# Band gap and effective electron mass calculated for crystals of space group R-3m

The 8 crystals of space group R-3m in the table below were treated with PBE in FLEUR MaX-R8.1, and their calculated band gap and effective electron mass are listed. The crystal structures used in these calculations had previously been relaxed with PBEsol. The mean atomic mass is not a calculated quantity but follows directly from the chemical formula.

```
crystal	mean atomic mass (u)	band gap (eV)	electron mass (mₑ)
YAlN2	35.98	0.67	0.317
Mg2ZnCdO4	36.30	1.85	0.259
SrMgF4	31.32	6.00	0.504
SrCdF4	46.00	4.24	0.540
Y2Al5InN8	33.72	0.85	0.434
Mg6As3P	40.16	0.67	0.105
LiInO2	38.44	2.42	0.333
YSc2Al2N5	30.28	0.42	0.308
```

The effective electron mass and the band gap broadly increase together across the table. This tendency is not without exceptions. YAlN2 has a larger effective electron mass than Mg2ZnCdO4 (0.317 mₑ against 0.259 mₑ), yet its band gap is smaller (0.67 eV against 1.85 eV). The largest band gap in the table is that of SrMgF4 (6.00 eV), and the smallest is that of YSc2Al2N5 (0.42 eV).